Given: the band gaps of 13 crystals with the zinc-blende structure, as calculated with LAK in VASP. Structures: relaxed with r2SCAN before the calculations reported here. The formula alone fixes the mean atomic mass, so it is not a result of the calculations.

| crystal | band gap (eV) | mean atomic mass (u) |
|---|---|---|
| BAs | 1.71 | 42.87 |
| InBi | 0.00 | 161.90 |
| ZnTe | 2.05 | 96.49 |
| MgO | 4.50 | 20.15 |
| InSb | 0.27 | 118.29 |
| SiC | 2.18 | 20.05 |
| CuS | 0.00 | 47.80 |
| InAs | 0.54 | 94.87 |
| PdGe | 0.00 | 89.53 |
| SiGe | 1.13 | 50.36 |
| AlN | 4.38 | 20.49 |
| ZnS | 3.21 | 48.72 |
| GaN | 2.53 | 41.87 |

Across InAs 0.54 eV, InSb 0.27 eV, InBi 0.00 eV, where one element moves down its group, the band gap drops step by step. As a tendency, the band gap is smaller where the mean atomic mass is higher. An exception: ZnTe has a higher mean atomic mass than CuS (96.49 u against 47.80 u), and still its band gap of 2.05 eV is larger than that of CuS, 0.00 eV. For the 3 crystals that contain indium, the mean band gap is 0.27 eV. For the rest it is 2.17 eV. The mean atomic mass of CuS, 47.80 u, is close to that of ZnS, 48.72 u. The band gap is not: 0.00 eV for CuS, 3.21 eV for ZnS.